**Maximum atomic spin moments computed for a set of crystals that contain vanadium**

This table collects calculated maximum atomic spin moments for 10 crystals that contain vanadium, obtained with PBE in GPAW. The geometries used here come from an earlier relaxation with PBE+D3(BJ). Unlike the other columns, the mean atomic mass is not calculated but taken from the formula.

| crystal | mean atomic mass (u) | max. spin moment of an atom (μB) |
|---|---|---|
| VSe2 (CdI2 type) | 70 | 0.513 |
| NbVW2S8 (P3m1) | 64 | 0.612 |
| VWMo2S8 (P3m1) | 57 | 0.637 |
| V2TeSe3 (P3m1) | 78 | 0.729 |
| VSn2S6 (C2/m) | 53 | 1.070 |
| VSnS4 (P-3m1) | 50 | 1.107 |
| VSn2Se4S2 (C2/m) | 74 | 1.133 |
| VPtSe2S2 (P3m1) | 78 | 1.207 |
| Hf2VSnSe8 (P-3m1) | 97 | 1.331 |
| VMn3O8 (R-3m) | 29 | 2.842 |

The mean atomic mass and the maximum atomic spin moment appear unrelated across these crystals. The values of maximum atomic spin moment span from 2.842 μB for VMn3O8 down to 0.513 μB for VSe2.